Calculated outward shift of the neighbours, maximum shift of a host atom and defect formation energy for point defects in crystals that contain arsenic

The following table gathers the outward shift of the neighbours, maximum shift of a host atom and defect formation energy of 10 point defects in crystals that contain arsenic. All values come from calculations with PBEsol, carried out in the unnamed plane-wave code.

```
crystal     crystal structure                                                                               defect  mean outward shift of neighbours (Å)  max. shift of a host atom (Å)  defect formation energy (eV)
Ge3As4                   P31c                                           Ge vacancy (site 2 of 2), cell of 27 atoms                                -0.622                          2.235                           0.7
LuAsO4               I4_1/amd                                                         As vacancy, cell of 47 atoms                                -0.441                          1.819                           8.7
Zn3CdAs8                 C222                           As vacancy (next to 2 As, 1 Cd and 1 Zn), cell of 23 atoms                                -0.113                          0.714                           1.4
ScIrAs                  P-62m                                 As vacancy (next to 6 Ir and 3 Sc), cell of 26 atoms                                -0.157                          0.490                           0.8
Al2In2AsP3                 Cm  Al vacancy (next to 4 P), +0.5% biaxial strain in the (001) plane, cell of 31 atoms                                -0.149                          0.322                           4.9
AlB2AsP2                   Cm   B vacancy (next to 4 P), +3% biaxial strain in the (10-10) plane, cell of 23 atoms                                 0.002                          0.195                           2.1
Ni2AsP                   C2/m                                                   As-on-P antisite, cell of 32 atoms                                 0.114                          0.187                           0.4
PtSbAs                  P2_13                                                  Pt-on-As antisite, cell of 48 atoms                                 0.037                          0.182                           1.8
In7As6P                    R3                                     P-on-In antisite (site 2 of 3), cell of 28 atoms                                -0.119                          0.127                           2.1
Ca3Ag3As2P                P-6                                                         Ca vacancy, cell of 26 atoms                                -0.038                          0.126                           3.7
```

On the whole, crystals with a larger outward shift of the neighbours tend to have a smaller maximum shift of a host atom, although the trend is not without exceptions. The tendency does not hold for the B vacancy in AlB2AsP2 and the P-on-In antisite in In7As6P. With a larger outward shift of the neighbours (0.002 Å against -0.119 Å), the B vacancy in AlB2AsP2 still has a larger maximum shift of a host atom (0.195 Å against 0.127 Å).

The outward shift of the neighbours is largest for the As-on-P antisite in Ni2AsP, where it reaches 0.114 Å, and smallest for the Ge vacancy in Ge3As4, where it comes to -0.622 Å. For the 5 crystals that contain phosphorus, the mean outward shift of the neighbours is -0.038 Å, and for all the others it is -0.259 Å.

We treat the defects as neutral, with energies that refer to exchanging atoms with the pure elements.